For 7 films with (10-10) faces that contain sulfur, the band gap and mean nearest-neighbour distance were calculated with r2SCAN using the unnamed code. The results are given below.

```
crystal           crystal structure                     film  band gap (eV)  mean nearest-neighbour distance (Å)
LuS(10-10)                NiAs type                    9.4 Å           0.00                                2.680
Zr4SeS3(10-10)                    –  12 Å, Se at the surface           0.00                                2.584
Pd3Te4S2(10-10)                   –   11 Å, S at the surface           0.00                                2.558
CdS(10-10)                 wurtzite                   10.7 Å           1.87                                2.485
MgCd5SeS5(10-10)               P31m                    6.2 Å           2.59                                2.473
NbS(10-10)                NiAs type                   11.3 Å           0.00                                2.451
Mg2SnS3(10-10)                P-3m1                    6.6 Å           2.62                                2.431
```

In most cases, a larger band gap goes with a smaller mean nearest-neighbour distance. The tendency does not hold for CdS(10-10) and NbS(10-10). The band gap of CdS(10-10) is larger, 1.87 eV against 0.00 eV, but its mean nearest-neighbour distance, 2.485 Å, is larger than that of NbS(10-10), 2.451 Å. The largest mean nearest-neighbour distance in the table belongs to LuS(10-10), at 2.680 Å. The smallest mean nearest-neighbour distance belongs to Mg2SnS3(10-10), at 2.431 Å.